The table lists the density and lattice parameter a of 8 crystals of space group Pmm2 that contain nitrogen, as calculated with PBE in VASP. Unlike the other values, the mean atomic mass follows from the chemical formula. The volumes calculated with PBE are as a rule slightly larger than measured, which makes the densities slightly too low. Such calculations give no indication of whether every one of these crystals can be made, and some of them exist only on paper.

\begin{tabular}{lrrr}
\hline
crystal & mean atomic mass (u) & density (g/cm³) & a (Å) \\
\hline
Al4AsN3 & 28.11 & 3.62 & 3.237 \\
NbVN2 & 42.97 & 7.26 & 2.776 \\
YGa2InN4 & 49.90 & 6.95 & 3.187 \\
GaIn3N4 & 58.78 & 6.77 & 3.669 \\
TiWCN & 64.43 & 10.32 & 2.797 \\
VCrW2N4 & 65.83 & 11.63 & 2.805 \\
GaInAsN & 68.37 & 5.84 & 3.565 \\
GaInSbN & 80.08 & 6.10 & 3.300 \\
\hline
\end{tabular}

The largest lattice parameter a in the table is found for GaIn3N4 (3.669 Å), the smallest for NbVN2 (2.776 Å). Where the density is higher, the lattice parameter a is, as a rule, smaller.

Against this trend, the lattice parameter a of GaIn3N4 (3.669 Å) is larger than that of Al4AsN3 (3.237 Å), even though the density of GaIn3N4 (6.77 g/cm³) is higher than that of Al4AsN3 (3.62 g/cm³). Averaged over the 4 crystals that contain indium, the lattice parameter a is 3.430 Å. For the other crystals the average is 2.904 Å.